Calculated bulk modulus, formation energy and elastic constant C11 for crystals of two elements

Below, the bulk modulus, formation energy and elastic constant C11 are listed for 9 crystals of two elements. These values were obtained from calculations with SevenNet-0 in SevenNet.

| crystal | bulk modulus (GPa) | formation energy (eV/atom) | C11 (GPa) |
|---|---|---|---|
| IrO2 (rutile) | 255.91 | -0.7902 | 267 |
| HfO2 (fluorite) | 238.76 | -3.5092 | 482 |
| ThNi2 (cubic Laves) | 126.18 | -0.4044 | 136 |
| Mg3P2 (P-3m1) | 67.45 | -0.6384 | 116 |
| Ge3As4 (Fd-3m) | 65.84 | 0.0881 | 66 |
| AlSb (wurtzite) | 50.23 | -0.1850 | 74 |
| LiAg (CsCl type) | 40.32 | -0.2212 | 42 |
| Mg2Sn (antifluorite) | 37.14 | -0.1851 | 53 |
| PtPb2 (P31m) | 31.98 | -0.1705 | 61 |

The bulk modulus ranges from 31.98 GPa for PtPb2 to 255.91 GPa for IrO2. The elastic constant C11 and the bulk modulus broadly rise together: the crystals with a higher elastic constant C11 mostly have a higher bulk modulus. Against this tendency, PtPb2 has a higher elastic constant C11 than LiAg (61 GPa against 42 GPa) and still a lower bulk modulus (31.98 GPa against 40.32 GPa).